### Computed band gaps of crystals that contain chlorine

This table collects calculated band gaps for 10 crystals that contain chlorine. The calculations used r2SCAN+D3(BJ) and were carried out in VASP. The calculations use geometries relaxed earlier with PBEsol. The mean atomic mass is not a calculated result but follows directly from the formula.

```
crystal,structure,band gap (eV),mean atomic mass (u)
Li3BrCl2,Immm,6.549,29
NaLi5Br2Cl4,C2/m,6.231,30
Na3Li3Br2Cl4,C2/m,5.820,33
CaCl2,fluorite,5.353,37
Li2AgCl3,Immm,3.241,38
Cs2Pb2Br3Cl3,P4mm,2.344,103
Cs2AgBiCl6,P4/mmm,0.000,80
Cu2NCl,P-6m2,0.000,44
SnPbNCl,R3m,0.000,94
Ag2AuAsCl6,Fm-3m,0.000,70
```

In general, a higher mean atomic mass goes with a smaller band gap in this table. Cs2Pb2Br3Cl3 is an exception to this: its mean atomic mass is higher than that of Cu2NCl (103 u against 44 u), yet its band gap is larger (2.344 eV against 0.000 eV).